### Calculated Poisson's ratio, Drude plasma energy, Fermi velocity and transverse speed of sound for crystals that contain hafnium

6 crystals that contain hafnium were calculated with PBEsol in VASP. The table gives their Poisson's ratio, Drude plasma energy, Fermi velocity and transverse speed of sound.

```
crystal           Poisson's ratio  Drude plasma energy (eV)  mean Fermi velocity (×10⁵ m/s)  transverse speed of sound (km/s)
ZrHfCN (P4/mmm)              0.20                      6.26                             8.6                             4.370
LaHfN2 (R-3m)                0.24                      5.39                             7.2                             3.532
Hf2GaC (R-3m)                0.23                      4.49                             6.1                             2.914
HfNbSi (P3m1)                0.36                      4.44                             4.5                             2.159
HfZn3 (Fm-3m)                0.37                      4.41                             5.8                             1.809
HfNbGe2 (P4/mmm)             0.33                      4.34                             4.0                             2.415
```

A higher Poisson's ratio tends to go with a lower transverse speed of sound in this set. LaHfN2 and Hf2GaC go against this: LaHfN2 has the higher Poisson's ratio (0.24 against 0.23), yet its transverse speed of sound is higher, 3.532 km/s against 2.914 km/s. ZrHfCN has the highest transverse speed of sound in the table, 4.370 km/s, and HfZn3 the lowest, 1.809 km/s.